Crystals of space group I422: density and mean nearest-neighbour distance

For 14 crystals of space group I422, the table gives the density and mean nearest-neighbour distance as calculated with PBEsol using VASP. No calculation is needed for the mean atomic mass, which the formula fixes.

| crystal | density (g/cm³) | mean atomic mass (u) | mean nearest-neighbour distance (Å) |
|---|---|---|---|
| Hf4AlGe | 11.7 | 135.6 | 2.761 |
| Pd4BC | 10.8 | 74.8 | 2.301 |
| Cd4CuRh | 9.2 | 102.7 | 2.712 |
| Sr2Hf2TeO5 | 7.5 | 74.0 | 2.327 |
| V10SiPbB4 | 7.0 | 49.2 | 2.181 |
| InTlAg2I4 | 6.9 | 130.3 | 3.004 |
| GaIn3Se4 | 6.0 | 91.3 | 2.791 |
| GaIn3P4 | 5.8 | 67.3 | 2.704 |
| NaAgB2Se4 | 5.4 | 58.5 | 2.256 |
| Ga3TlS4 | 5.2 | 67.7 | 2.482 |
| Al4CoCu | 4.6 | 38.4 | 2.469 |
| ZnAl4Ni | 4.4 | 38.7 | 2.514 |
| ZnAl4Cu | 4.3 | 39.5 | 2.558 |
| Na4MgAu | 3.1 | 52.2 | 3.052 |

The highest density is found for Hf4AlGe and the lowest for Na4MgAu, with 11.7 g/cm³ and 3.1 g/cm³. In most cases, a crystal with a higher density also has a higher mean atomic mass. Compared with Ga3TlS4, V10SiPbB4 has the higher density (7.0 g/cm³ against 5.2 g/cm³) and still the lower mean atomic mass (49.2 u against 67.7 u). Because density is the mean atomic mass divided by the volume per atom, the larger volume per atom of Ga3TlS4 decides the comparison. It is 21.517 Å³, against 11.665 Å³ for V10SiPbB4, so Ga3TlS4 is the less dense of the two in spite of its heavier atoms. The density hardly separates V10SiPbB4 from InTlAg2I4 (7.0 g/cm³ against 6.9 g/cm³), while the mean atomic mass does (49.2 u against 130.3 u).